The elastic constant C44 and lattice parameter a of 6 crystals of space group Fd-3m that contain sulfur were calculated with PET-MAD-S 1.6 in UPET 0.3.1 and are tabulated below.

```
crystal  C44 (GPa)   a (Å)
CsW2S6          47  12.480
SnS2            38  10.422
HfS2            38  10.356
Al3S4           46  10.063
TiS2            40   9.799
WS2             40   9.486
```

CsW2S6 has the largest lattice parameter a in the table, at 12.480 Å, and WS2 the smallest, at 9.486 Å. Across the table, elastic constant C44 does not follow lattice parameter a in any evident way.